Results for crystals that contain scandium: elastic constant C11, effective hole mass, shear modulus and effective electron mass

We ran PBEsol calculations in Quantum ESPRESSO for 10 crystals that contain scandium, and the table gives their elastic constant C11, effective hole mass, shear modulus and effective electron mass.

```
crystal	structure	C11 (GPa)	hole mass (mₑ)	shear modulus (GPa)	electron mass (mₑ)
ScGaN2	R3m	264.4	0.835	53.40	0.222
ScAl2GaN4	R3m	498.7	0.699	161.09	0.529
ScAl2InN4	R-3m	443.6	0.693	147.99	0.480
Y2ScGaN4	R3m	324.3	0.582	80.57	0.290
YScAl2N4	R-3m	400.2	0.456	128.16	0.328
Sc4InN5	I4/m	380.1	0.444	142.33	0.562
YSc2InN4	R-3m	372.0	0.403	119.86	0.385
YSc2InN4	I-4m2	338.2	0.386	125.99	0.280
ScBSe3	R-3c	123.1	0.383	28.55	0.726
KScTe2	R-3m	63.5	0.261	20.09	0.562
```

The elastic constant C11 ranges from 63.5 GPa for KScTe2 up to 498.7 GPa for ScAl2GaN4. There is a tendency for the elastic constant C11 to be higher in crystals whose shear modulus is higher. Compare Sc4InN5 with YScAl2N4. With 142.33 GPa, Sc4InN5 has a higher shear modulus than YScAl2N4 (128.16 GPa), and still its elastic constant C11 of 380.1 GPa is lower than that of YScAl2N4, which is 400.2 GPa. A mean elastic constant C11 of 447.5 GPa holds for the 3 crystals that contain aluminium, compared with 266.5 GPa for the others.

Calculations like these leave open whether every crystal can be made, and a few of them exist only on paper.